Computed values of maximum atomic spin moment and density of states near the Fermi level for nickel-doped crystals

For 10 nickel-doped crystals, the maximum atomic spin moment and density of states near the Fermi level were calculated with PBEsol, using Quantum ESPRESSO, and are given below.

| crystal | crystal structure | defect | max. spin moment of an atom (μB) | DOS within 0.4 eV of the Fermi level (states/eV per atom) |
|---|---|---|---|---|
| Al7Co | P-6m2 | Ni-doped, cell of 32 atoms | 0.00 | 0.480 |
| YCo2Ge2 | I4/mmm | Ni-doped, cell of 25 atoms | 0.06 | 0.731 |
| ZrCo2 | cubic Laves | Ni-doped, cell of 24 atoms | 0.18 | 1.212 |
| Fe3CoB4 | Amm2 | Ni-doped, cell of 24 atoms | 0.87 | 0.691 |
| Co2Cu | P-3m1 | Ni-doped, cell of 27 atoms | 1.68 | 0.838 |
| CoRh | R-3m | Ni-doped, cell of 32 atoms | 1.90 | 1.344 |
| TiCrN2 | P4/mmm | Ni-doped, cell of 32 atoms | 2.00 | 0.523 |
| Fe | bcc | Ni-doped, cell of 32 atoms | 2.31 | 0.928 |
| FeCo | R-3m | Ni-doped, cell of 32 atoms | 2.46 | 1.154 |
| MnCoTe | half-Heusler | Ni-doped, cell of 24 atoms | 3.44 | 0.391 |

The density of states near the Fermi level ranged from 0.391 states/eV per atom for Ni-doped MnCoTe to 1.344 states/eV per atom for Ni-doped CoRh. The density of states near the Fermi level and the maximum atomic spin moment appeared unrelated across the table.